Density, lattice parameter a and formation energy for a set of crystals of space group F-43m that contain oxygen

The following table collects the calculated density, lattice parameter a and formation energy of 12 crystals of space group F-43m that contain oxygen. The calculations were carried out in SevenNet at the SevenNet-0+D3(BJ) level. No calculation enters the mean atomic mass, which is given by the formula of each crystal.

| crystal | mean atomic mass (u) | density (g/cm³) | a (Å) | formation energy (eV/atom) |
|---|---|---|---|---|
| TaPbSbO6 | 67.3 | 8.05 | 7.94 | -1.95 |
| SrTaSbO6 | 54.0 | 6.53 | 7.91 | -2.45 |
| TaZnSbO6 | 51.6 | 6.40 | 7.84 | -1.70 |
| MgIn4CdO8 | 51.7 | 6.29 | 9.15 | -1.75 |
| BaSrTiSnO6 | 48.8 | 6.12 | 8.09 | -2.80 |
| CaTaSbO6 | 48.8 | 6.00 | 7.86 | -2.39 |
| MgZnGa4O8 | 35.5 | 5.56 | 8.40 | -2.06 |
| Mg4SiSnO8 | 26.6 | 4.22 | 8.37 | -2.61 |
| HfSiO4 | 45.1 | 3.23 | 8.23 | -3.08 |
| Li6PBrO5 | 17.9 | 2.74 | 8.26 | -2.28 |
| SiGeO4 | 27.5 | 2.40 | 7.70 | -2.17 |
| Li6PClO5 | 14.5 | 2.26 | 8.20 | -2.30 |

A relation between the lattice parameter a and the mean atomic mass is not apparent from these data. Averaged over the 3 crystals that contain magnesium, the lattice parameter a is 8.64 Å, compared with 8.00 Å for the others.